Calculations with PBEsol in Quantum ESPRESSO supply the density of states near the Fermi level and defect formation energy of 13 platinum vacancies, which the following table sets side by side.

```
crystal     crystal structure                                                 defect  DOS within 0.4 eV of the Fermi level (states/eV per atom)  defect formation energy (eV)
Pt2MoSi3               Pmc2_1             Pt vacancy (5-fold site), cell of 23 atoms                                                      0.211                           2.6
Pt7Sb                   Fm-3m  Pt vacancy (next to 10 Pt and 2 Sb), cell of 31 atoms                                                      0.946                           0.6
PdPtSi                   Amm2             Pt vacancy (4-fold site), cell of 26 atoms                                                      0.215                           1.3
Pt2Si3               P6_3/mmc                           Pt vacancy, cell of 29 atoms                                                      0.259                           1.1
ZrPtSi2                Pmc2_1                           Pt vacancy, cell of 31 atoms                                                      0.470                           2.5
FePtSi4                  R-3m                           Pt vacancy, cell of 23 atoms                                                      0.439                           3.5
CoPt                   P4/mmm                           Pt vacancy, cell of 31 atoms                                                      1.194                           2.2
Pt6WMo2                  C2/m   Pt vacancy (next to 5 Mo and 7 Pt), cell of 26 atoms                                                      0.593                           2.6
PdPtTe2Se2               P3m1                           Pt vacancy, cell of 23 atoms                                                      0.419                           1.7
ZrPt4MoSi6                 Pm             Pt vacancy (site 1 of 4), cell of 23 atoms                                                      0.315                           3.0
Pt3Pb              Cu3Au type                           Pt vacancy, cell of 31 atoms                                                      0.338                           0.3
BaPtSi3                  I4mm                           Pt vacancy, cell of 24 atoms                                                      0.333                           3.4
Cu3Pt              Cu3Au type                           Pt vacancy, cell of 31 atoms                                                      0.459                           1.5
```

No crystal here has a density of states near the Fermi level above that of the Pt vacancy in CoPt, 1.194 states/eV per atom, and none falls below that of the Pt vacancy in Pt2MoSi3, 0.211 states/eV per atom. We find no obvious pattern linking the density of states near the Fermi level to the defect formation energy across the table.

The defects carry no charge. Their energies treat atoms as exchanged with the pure elements.